Crystals of three elements: minimum direct gaps

We ran G0W0@PBE calculations in VASP 6.6.1 for 13 crystals of three elements. The table shows the resulting minimum direct gaps. The structures were relaxed beforehand with PBEsol. The mean atomic mass is not a calculated result. It follows from the formula.

```
crystal      structure  mean atomic mass (u)  minimum direct gap (eV)
LiZnAs    half-Heusler                  49.1                      1.4
SrCaF4          P4/mmm                  33.9                     10.3
FeTeSe          Pmn2_1                  87.5                      0.8
Al2PN           Pmc2_1                  24.7                      1.7
TaAlO4            Cmmm                  45.3                      3.5
SnSiO4           F-43m                  35.1                      6.1
GeC3O8              C2                  19.7                      7.1
Al5Sb4As           I-4                  69.7                      2.2
Al5InN6         P4/mmm                  27.8                      4.8
AlB2N3            P3m1                  15.1                      6.5
Zn3BeS4           P3m1                  41.7                      3.9
AlGa3P4           Amm2                  45.0                      2.2
AlGaO3             R3c                  28.9                      6.2
```

The mean atomic mass and the minimum direct gap mostly run against each other: a higher mean atomic mass usually means a smaller minimum direct gap. The trend fails for SnSiO4 and Al2PN. SnSiO4 has the higher mean atomic mass of the two, 35.1 u against 24.7 u. Still, its minimum direct gap is larger, at 6.1 eV against 1.7 eV. The minimum direct gap is largest for SrCaF4, with 10.3 eV, and smallest for FeTeSe, with 0.8 eV.